Listed below are 10 crystals that contain nitrogen with their formation energy and density of states near the Fermi level. The values were calculated in VASP at the PBEsol level.

```
crystal	formation energy (eV/atom)	DOS within 0.2 eV of the Fermi level (states/eV per atom)
NbCr4N5 (Immm)	-0.6632	0.683
NbMoCN (Pmm2)	-0.7274	0.150
Sc2BN3 (P-3m1)	-0.9261	0.016
NbVN2 (P4/mmm)	-1.1634	0.712
ZrTiV2N4 (Pmm2)	-1.5090	0.614
Hf3Nb2CN4 (R-3m)	-1.5708	0.341
Zr2VN3 (I4/mmm)	-1.6262	0.548
Zr2HfVN4 (Pmm2)	-1.7220	0.443
Zr4TiN5 (Immm)	-1.9298	0.347
HfTiN2 (P4/mmm)	-1.9336	0.392
```

- No crystal in the table had a formation energy above that of NbCr4N5, which was −0.6632 eV/atom, or below that of HfTiN2, which was −1.9336 eV/atom.
- The densities of states near the Fermi level did not follow the formation energies in any clear way.
- Averaged over the 3 crystals that contain titanium, the formation energy was −1.7908 eV/atom. For the rest it was −1.1999 eV/atom.